In this table, 9 point defects in crystals that contain sulfur appear with their change in volume per atom, distance to the site's neighbours and maximum gap near the Fermi level. None of the numbers were measured. All were calculated with r2SCAN+rVV10 in the unnamed plane-wave code.

\begin{tabular}{lrrrrr}
\hline
crystal & crystal structure & defect & change in volume (\%) & mean distance to neighbours (Å) & max. gap near the Fermi level (eV) \\
\hline
ZnS & zinc blende & 6.25\% Co & -0.360 & 2.29 & 1.892 \\
BeCd3Se2S2 & Cmm2 & Ga-doped, cell of 32 atoms & 2.903 & 2.42 & 1.512 \\
Cu2SiS3 & Cmc2\_1 & Se-doped, cell of 36 atoms & 0.921 & 2.35 & 1.476 \\
Cu2AgPS4 & I-42m & Cd-doped, cell of 32 atoms & 3.289 & 2.52 & 1.377 \\
HfS2 & CdI2 type & Ba-doped, cell of 27 atoms & 4.646 & 3.14 & 1.318 \\
As2S3 & C2/m & 12.5\% Sn & 0.805 & 2.63 & 0.800 \\
GeS & P2\_1/m & 4.17\% Pb & 1.433 & 2.80 & 0.616 \\
Cu3AsS4 & Pmn2\_1 & Pb-doped, cell of 32 atoms & 4.949 & 2.80 & 0.513 \\
WMoSe2S2 & P3m1 & As-doped, cell of 36 atoms & 0.018 & 2.53 & 0.292 \\
\hline
\end{tabular}

Of all entries, Ba-doped HfS2 has the largest distance to the site's neighbours (3.14 Å) and ZnS with 6.25% Co the smallest (2.29 Å). Across the table, a smaller maximum gap near the Fermi level is mostly found in crystals whose distance to the site's neighbours is larger. Against this tendency, Ba-doped HfS2 has a larger distance to the site's neighbours than As-doped WMoSe2S2 (3.14 Å against 2.53 Å) but a larger maximum gap near the Fermi level (1.318 eV against 0.292 eV).